For 9 crystals of two elements, the Fermi velocity and density of states near the Fermi level were calculated with AM05 using Quantum ESPRESSO, and the results are given in the following table. Relaxation of the crystal structures had been carried out beforehand with r2SCAN. The mean atomic mass was determined from the chemical formula and not from the calculations.

```
crystal,structure,mean Fermi velocity (×10⁵ m/s),mean atomic mass (u),DOS within 0.2 eV of the Fermi level (states/eV per atom)
TaCo3,Cu3Au type,2.4,89,1.1
TaMo3,Cu3Au type,3.4,117,1.6
TaW3,Cu3Au type,3.7,183,1.4
Ca3In,Fm-3m,4.2,59,0.7
TiSi,Cmmm,4.4,38,0.6
ZrPt,CsCl type,5.5,143,1.0
BaSi2,CdI2 type,5.7,64,0.3
YTe,rock salt,7.6,108,0.6
Al2Cu,I4/mmm,11.4,39,0.4
```

Crystals with a higher Fermi velocity tended to have a lower density of states near the Fermi level. One exception was TaMo3, whose Fermi velocity of 3.4 ×10⁵ m/s was higher than the 2.4 ×10⁵ m/s of TaCo3, while its density of states near the Fermi level, 1.6 states/eV per atom, was higher than that of TaCo3, 1.1 states/eV per atom. No crystal in the table exceeded Al2Cu in Fermi velocity (11.4 ×10⁵ m/s), and none fell below TaCo3 (2.4 ×10⁵ m/s).